We consider here 15 crystals of three elements, whose mean nearest-neighbour distance, density, maximum zone-centre phonon frequency without LO shift and formation energy were computed with PBEsol in the unnamed plane-wave code and are listed in the table that follows.

| crystal | structure | mean nearest-neighbour distance (Å) | density (g/cm³) | max. phonon at Γ, no LO shift (cm⁻¹) | formation energy (eV/atom) |
|---|---|---|---|---|---|
| FePI | Pmn2_1 | 2.3406 | 6.814 | 393.4 | -0.18 |
| ZnCd3Te4 | P3m1 | 2.7418 | 5.816 | 180.3 | -0.37 |
| MgHg4Te5 | I-4m2 | 2.8091 | 7.094 | 256.9 | -0.27 |
| AlB2N3 | P3m1 | 1.5967 | 3.398 | 1221.0 | -1.03 |
| LuTaS2 | P-6m2 | 2.5132 | 8.626 | 408.5 | -1.06 |
| AlGa7Bi8 | P-4m2 | 2.7428 | 7.139 | 290.7 | 0.06 |
| NaInO | P-42m | 2.1825 | 3.965 | 436.7 | -0.72 |
| Ta2AgSb3 | P-4m2 | 2.8259 | 11.359 | 207.6 | 0.00 |
| ZrSO | P4/nmm | 2.3562 | 5.743 | 567.0 | -2.63 |
| ThInTe | P4/nmm | 3.1218 | 9.235 | 153.2 | -0.81 |
| TiNbAl4 | Amm2 | 2.7029 | 4.383 | 372.7 | -0.40 |
| TiPt2Mo5 | P-4m2 | 2.5302 | 12.492 | 337.2 | -0.25 |
| Ta3NbSi2 | Fmm2 | 2.5896 | 12.075 | 434.9 | -0.61 |
| Sn3Te2Se | P-3m1 | 3.0638 | 6.503 | 142.3 | -0.34 |
| WMo2N3 | C2/m | 2.1546 | 11.758 | 632.4 | -0.53 |

Of the crystals in the table, AlB2N3 has the highest maximum zone-centre phonon frequency without LO shift, at 1221.0 cm⁻¹, and Sn3Te2Se the lowest, at 142.3 cm⁻¹. Taken as a whole, the table shows the maximum zone-centre phonon frequency without LO shift decreasing as the mean nearest-neighbour distance increases, albeit not in every case. The tendency does not hold for MgHg4Te5 and ZnCd3Te4. Although the mean nearest-neighbour distance of MgHg4Te5 is larger (2.8091 Å as against 2.7418 Å), its maximum zone-centre phonon frequency without LO shift of 256.9 cm⁻¹ is higher than the 180.3 cm⁻¹ of ZnCd3Te4.